For 10 films that contain barium, the electron affinity, minimum direct gap and ionisation energy below were calculated with PBE in VASP. Structures: relaxed with PBEsol before the calculations reported here.

```
crystal	crystal structure	film	electron affinity (eV)	minimum direct gap (eV)	ionisation energy (eV)
BaSrF4(110)	–	8 Å, Ba at the surface	0.77	5.357	6.11
BaSrCl4(101)	P4/mmm	8.2 Å	1.82	5.235	7.05
BaPbH2Cl2(100)	–	9 Å, Pb at the surface	2.72	2.358	4.95
BaSr4O5(010)	Immm	10.4 Å	1.12	2.331	3.45
BaSrTe2(110)	–	9 Å, Ba at the surface	2.37	1.657	3.90
Ba3Pb2S5(110)	–	11 Å, Pb at the surface	4.55	0.657	5.18
Ba5P4(100)	Pnma	8.3 Å	1.55	0.569	2.12
BaNaP(10-10)	P-62m	20.4 Å	1.75	0.556	2.31
BaHfN2(11-20)	R3m	9.1 Å	2.43	0.460	2.85
BaCu2S2(100)	I4/mmm	3.9 Å	1.89	0.329	2.21
```

The minimum direct gap ranges from 0.329 eV for BaCu2S2(100) to 5.357 eV for BaSrF4(110). As a tendency, the ionisation energy is higher where the minimum direct gap is larger. BaSr4O5(010) and Ba3Pb2S5(110) go against it. Although the minimum direct gap of BaSr4O5(010) (2.331 eV) is larger than that of Ba3Pb2S5(110) (0.657 eV), its ionisation energy (3.45 eV) is lower than the 5.18 eV of Ba3Pb2S5(110). Split the table: 4 crystals contain strontium, with a mean minimum direct gap of 3.645 eV. The others average 0.822 eV.